**Calculated minimum direct gap, ionisation energy and surface energy of films with (11-20) faces**

I computed the minimum direct gap, ionisation energy and surface energy of 16 films with (11-20) faces at the r2SCAN level with GPAW 26.7.0, and the table below summarizes the values.

| crystal | crystal structure | film | minimum direct gap (eV) | ionisation energy (eV) | surface energy (J/m²) |
|---|---|---|---|---|---|
| B2PN(11-20) | R3m | 5.8 Å | 1.473 | 5.556 | -0.1 |
| CsGeCl3(11-20) | R3m | 7.7 Å | 3.563 | 6.069 | 0.1 |
| HgSe(11-20) | wurtzite | 8.9 Å | 1.118 | 5.674 | 0.2 |
| GeSn2Te2Se(11-20) | P3m1 | 4.3 Å | 1.346 | 4.923 | 0.2 |
| HgZnTe2(11-20) | R3m | 8.9 Å | 1.472 | 5.346 | 0.2 |
| CdTe(11-20) | wurtzite | 11.5 Å | 1.928 | 5.616 | 0.2 |
| ZnCdTeSe(11-20) | R3m | 4.3 Å | 2.483 | 5.810 | 0.3 |
| MgCdTe2(11-20) | P3m1 | 9.2 Å | 2.532 | 5.931 | 0.3 |
| CdHgS2(11-20) | R3m | 8.3 Å | 1.491 | 6.035 | 0.3 |
| AlIn2SbAs2(11-20) | P3m1 | 4.3 Å | 1.920 | 5.417 | 0.4 |
| PbS(11-20) | P6_3mc | 6.2 Å | 1.428 | 5.210 | 0.4 |
| CdZnS2(11-20) | P3m1 | 5.9 Å | 2.678 | 6.330 | 0.4 |
| InAlSb2(11-20) | R3m | 11.2 Å | 1.025 | 4.942 | 0.5 |
| AlInAsP(11-20) | P3m1 | 4.1 Å | 2.456 | 5.881 | 0.6 |
| CaGaGeH(11-20) | P3m1 | 4.2 Å | 1.293 | 4.134 | 0.8 |
| LiBC(11-20) | P6_3/mmc | 4.1 Å | 0.842 | 3.972 | 3.1 |

Looking at the minimum direct gaps and ionisation energies together, a larger minimum direct gap is mostly accompanied by a higher ionisation energy. This does not hold for HgZnTe2(11-20) and HgSe(11-20). Although the minimum direct gap of HgZnTe2(11-20) is larger (1.472 eV compared with 1.118 eV), its ionisation energy of 5.346 eV is lower than the 5.674 eV of HgSe(11-20). The smallest minimum direct gap in this set is that of LiBC(11-20) (0.842 eV), and the largest is that of CsGeCl3(11-20) (3.563 eV).